Distance to the site's neighbours and maximum gap near the Fermi level of point defects in crystals that contain phosphorus

The table below lists the distance to the site's neighbours and maximum gap near the Fermi level of 14 point defects in crystals that contain phosphorus. I calculate all values with PBEsol in the unnamed plane-wave code.

```
crystal    crystal structure                      defect  mean distance to neighbours (Å)  max. gap near the Fermi level (eV)
BaLiP                  P-62m                    11.1% Se                           3.1986                                0.78
BaCd2P2                P-3m1  Sn-doped, cell of 30 atoms                           2.8084                                0.31
Al2GaAsP2              I-4m2                    5.56% Pb                           2.6659                                0.84
ZnSnP2                 I-42d  Lu-doped, cell of 40 atoms                           2.6150                                0.94
Al2InAsP2               P3m1  Se-doped, cell of 54 atoms                           2.5968                                1.26
GaP              zinc blende                     3.7% Bi                           2.5886                                1.24
CdP2                  Pna2_1  Sn-doped, cell of 24 atoms                           2.4917                                0.73
Al7GaP8                   Pm   S-doped, cell of 32 atoms                           2.4214                                1.67
SrCaZn4P4               C2/m  Al-doped, cell of 30 atoms                           2.3897                                0.61
GaIn3P4                   Cm  Zn-doped, cell of 32 atoms                           2.3529                                0.72
CuPN2                  I-42d                      25% Ge                           2.3329                                0.58
MgPSe3                     –               25% Si, sheet                           2.2536                                2.06
BP                  wurtzite  Zn-doped, cell of 72 atoms                           2.1759                                0.61
ZrP2S6                P4_2/m   C-doped, cell of 36 atoms                           1.8253                                1.41
```

C-doped ZrP2S6 has the smallest distance to the site's neighbours, 1.8253 Å, and BaLiP with 11.1% Se the largest, 3.1986 Å. Sorting by maximum gap near the Fermi level does not bring the distance to the site's neighbours into any clear order in this set.